Band gap and maximum zone-centre phonon frequency without LO shift of crystals of three elements, calculated values

Calculated band gap and maximum zone-centre phonon frequency without LO shift of 9 crystals of three elements are collected in the table. All values were obtained with PBE in GPAW.

| crystal | band gap (eV) | max. phonon at Γ, no LO shift (cm⁻¹) |
|---|---|---|
| KIO4 (F-43m) | 2.118 | 802 |
| RbKH2 (R-3m) | 3.114 | 734 |
| HfTiO4 (P-4m2) | 2.355 | 686 |
| AlBP2 (P-4m2) | 0.723 | 658 |
| CdSnN2 (P-4m2) | 0.000 | 539 |
| GePb2C (P3m1) | 0.000 | 418 |
| Sr3SbN (Pm-3m) | 0.322 | 234 |
| MnCdSe2 (P3m1) | 0.146 | 204 |
| GaInSb2 (P3m1) | 0.000 | 197 |

The band gap mostly increases together with the maximum zone-centre phonon frequency without LO shift. Compared with Sr3SbN, CdSnN2 has a higher maximum zone-centre phonon frequency without LO shift (539 cm⁻¹ against 234 cm⁻¹) but a smaller band gap (0.000 eV against 0.322 eV), contrary to the trend. A second exception is found for GePb2C and MnCdSe2. GePb2C has the higher maximum zone-centre phonon frequency without LO shift of the two (418 cm⁻¹ against 204 cm⁻¹), yet its band gap is smaller than that of MnCdSe2 (0.000 eV against 0.146 eV).